This memo covers 9 crystals of the Cu3Au type. For each, Fermi velocity and lattice parameter a were calculated with WC, using SIESTA.

| crystal | mean Fermi velocity (×10⁵ m/s) | a (Å) |
|---|---|---|
| FeNi3 | 3.4 | 3.49 |
| Ni3Ge | 1.6 | 3.54 |
| FePt3 | 3.3 | 3.87 |
| ScPd3 | 3.7 | 3.95 |
| Ag3Pd | 9.3 | 4.02 |
| Ag3Pt | 8.4 | 4.03 |
| YPd3 | 4.4 | 4.07 |
| MgAg3 | 13.1 | 4.10 |
| LaPd3 | 7.5 | 4.17 |

MgAg3 has the highest Fermi velocity in the table, at 13.1 ×10⁵ m/s. Ni3Ge has the lowest, at 1.6 ×10⁵ m/s. In most cases, a larger lattice parameter a goes with a higher Fermi velocity. An exception: YPd3 has a larger lattice parameter a than Ag3Pd (4.07 Å, 4.02 Å), but a lower Fermi velocity (4.4 ×10⁵ m/s, 9.3 ×10⁵ m/s). Grouped by whether they contain silver: mean Fermi velocity is 10.3 ×10⁵ m/s for the 3 that do and 4.0 ×10⁵ m/s for those that do not.